The following table covers 10 crystals that contain indium. The maximum zone-centre phonon frequency without LO shift, elastic constant C12, volume per atom and formation energy given there were calculated in UPET with PET-OMat-S.

| crystal | structure | max. phonon at Γ, no LO shift (cm⁻¹) | C12 (GPa) | volume per atom (Å³) | formation energy (eV/atom) |
|---|---|---|---|---|---|
| Sc2AlIn2N5 | R3m | 642 | 123 | 11.517 | −0.86 |
| GaIn4Sb2As3 | R3m | 232 | 29 | 31.059 | −0.18 |
| AlGa2In2P5 | R3m | 430 | 42 | 23.036 | −0.36 |
| LuIn3C3 | P6_3/mmc | 574 | 77 | 16.286 | 0.49 |
| InCo2 | P6_3/mmc | 255 | 160 | 14.136 | 0.30 |
| LiInAuSn | F-43m | 209 | 51 | 21.081 | −0.23 |
| AlIn7P8 | P-42m | 395 | 47 | 25.635 | −0.28 |
| InNiAu2Sn | P3m1 | 152 | 93 | 20.463 | −0.03 |
| AlInSbN | R3m | 660 | 53 | 22.159 | −0.02 |
| In6PN5 | P3m1 | 534 | 77 | 17.550 | 0.07 |

- The elastic constant C12 and the volume per atom tend to move in opposite directions: crystals with a higher elastic constant C12 mostly show a smaller volume per atom.
- An exception can be seen in InNiAu2Sn, whose elastic constant C12 (93 GPa) is higher than that of LuIn3C3 (77 GPa), while its volume per atom (20.463 Å³) is larger than that of LuIn3C3 (16.286 Å³).
- The highest elastic constant C12 belongs to InCo2 (160 GPa), and the lowest elastic constant C12 to GaIn4Sb2As3 (29 GPa).